### Calculated band gaps of crystals that contain aluminium

This page collects calculated band gaps for 14 crystals that contain aluminium. The calculations used RPBE as implemented in SIESTA 5.4.2. The geometries used here were relaxed with r2SCAN in a separate step. Only the mean atomic mass is not a calculated value. It is derived from the formula. A calculated structure is not proof that a crystal can be made. Several of the crystals here are known only from calculations.

| crystal | band gap (eV) | mean atomic mass (u) |
|---|---|---|
| Al4SbAs2P (I-4) | 1.172 | 51 |
| La3AlO6 (Cmc2_1) | 4.336 | 54 |
| Al2B4P3N3 (C2) | 0.000 | 19 |
| SrAl2GaSi (P-3m1) | 0.000 | 48 |
| Al4As2PN (Cm) | 0.175 | 38 |
| HfAl2PbO6 (P4/mmm) | 2.217 | 54 |
| HfAl2SnO6 (P4/mmm) | 1.603 | 45 |
| LaY5Al2O12 (Cm) | 4.592 | 41 |
| AlGa6InSb6As2 (Imm2) | 0.000 | 90 |
| Sc2AlIn3N6 (Pmmm) | 0.925 | 45 |
| AlGa3Sb3As (Amm2) | 0.000 | 85 |
| Al6O (R-3m) | 0.000 | 25 |
| Al2GaSbAs2 (I-4m2) | 1.149 | 66 |
| Y3AlO6 (Cmc2_1) | 4.670 | 39 |

The mean atomic mass and the band gap show no clear relation in this table. The mean band gap is 2.903 eV for the 6 crystals that contain oxygen and 0.428 eV for all others.